The change in volume per atom, distance to the site's neighbours and substitution energy in this table belong to 15 point defects in crystals that contain hafnium and result from calculations with PBE+D3(BJ) in VASP 6.6.1.

| crystal | crystal structure | defect | change in volume (%) | mean distance to neighbours (Å) | substitution energy (eV) |
|---|---|---|---|---|---|
| HfTiSe4 | P-3m1 | Br-doped, cell of 24 atoms | 1.5 | 2.68 | -0.5 |
| ZrHf3Se8 | P-3m1 | Cl-doped, cell of 36 atoms | -0.5 | 2.69 | -0.5 |
| Hf3TiSe8 | P2/m | Br-doped, cell of 24 atoms | 0.5 | 2.77 | -0.4 |
| HfTiTe2Se2 | P2/m | Br-doped, cell of 24 atoms | 1.5 | 2.76 | -0.3 |
| Hf4TeSe6S | Pm | Br-doped, cell of 24 atoms | 0.1 | 2.78 | -0.2 |
| HfPtTeSe3 | P3m1 | Zr-doped, cell of 24 atoms | -0.2 | 2.71 | -0.1 |
| Hf3SeS5 | P3m1 | Zr-doped, cell of 36 atoms | 0.1 | 2.56 | 0.1 |
| HfTeS | P3m1 | Cl-doped, cell of 27 atoms | 0.3 | 2.67 | 0.3 |
| HfPt2Te5Se | P3m1 | I-doped, cell of 36 atoms | 1.0 | 2.80 | 0.4 |
| HfSeS | P-6m2 | Te-doped, cell of 24 atoms | 1.4 | 2.88 | 0.8 |
| ZrHf3Te3Se5 | Pm | P-doped, cell of 24 atoms | -1.2 | 2.55 | 1.5 |
| Hf2TiSe3S3 | P3m1 | As-doped, cell of 36 atoms | -1.2 | 2.60 | 1.5 |
| Hf2TeSe3 | P3m1 | P-doped, cell of 24 atoms | -1.9 | 2.54 | 1.6 |
| HfSnS4 | P2/m | Nb-doped, +1.5% biaxial strain in the (100) plane, cell of 24 atoms | -0.4 | 2.49 | 1.8 |
| Hf3Se5S | P3m1 | Sn-doped, cell of 36 atoms | 0.5 | 2.67 | 3.6 |

You can see a tendency for the distance to the site's neighbours to be larger where the change in volume per atom is larger. Br-doped HfTiSe4 does not fit this tendency: its change in volume per atom is larger than that of Br-doped Hf4TeSe6S (1.5 % against 0.1 %), yet its distance to the site's neighbours is smaller, 2.68 Å against 2.78 Å.

For the defect energies, we use neutral defects and exchange atoms with the pure elements.